**Point defects in crystals that contain rubidium: calculated change in volume per atom and maximum gap near the Fermi level**

The table lists change in volume per atom and maximum gap near the Fermi level for 9 point defects in crystals that contain rubidium. All values were calculated with PBEsol in the unnamed code.

```
crystal,crystal structure,defect,change in volume (%),max. gap near the Fermi level (eV)
Rb2MnCl6,Fm-3m,"O-doped, cell of 36 atoms",-0.7,0.71
RbKAl2F8,Cmmm,"Ga-doped, cell of 24 atoms",1.9,6.43
RbLaS2,R-3m,"Se-doped, cell of 28 atoms",0.8,2.48
Rb3As5O9,P31m,"Si-doped, cell of 34 atoms",-2.6,1.50
RbBF4,Cmcm,"Zn-doped, cell of 36 atoms",-0.2,6.03
Rb2IBrO6,R3m,4.17% N,0.4,2.07
Cs3RbF4,Pm-3m,"K-doped, cell of 32 atoms",-0.6,5.25
Rb2SnCl6,Fm-3m,"Bi-doped, cell of 36 atoms",1.2,1.96
CsRbIn2Te4,C2,"Se-doped, cell of 32 atoms",-0.8,1.53
```

Crystals with a larger change in volume per atom mostly have a larger maximum gap near the Fermi level as well. One exception involves Bi-doped Rb2SnCl6 and Zn-doped RbBF4. Of the two, Bi-doped Rb2SnCl6 has the larger change in volume per atom, 1.2 % to -0.2 %. Its maximum gap near the Fermi level, at 1.96 eV, is smaller than the 6.03 eV of Zn-doped RbBF4. A further exception is Rb2IBrO6 with 4.17% N compared with K-doped Cs3RbF4. The change in volume per atom of Rb2IBrO6 with 4.17% N is larger: 0.4 % versus -0.6 %. Its maximum gap near the Fermi level is still smaller: 2.07 eV versus 5.25 eV. Ga-doped RbKAl2F8 has the largest maximum gap near the Fermi level in the table, at 6.43 eV. O-doped Rb2MnCl6 has the smallest, at 0.71 eV. For the 3 crystals that contain fluorine, the mean maximum gap near the Fermi level is 5.90 eV. For the rest it is 1.71 eV.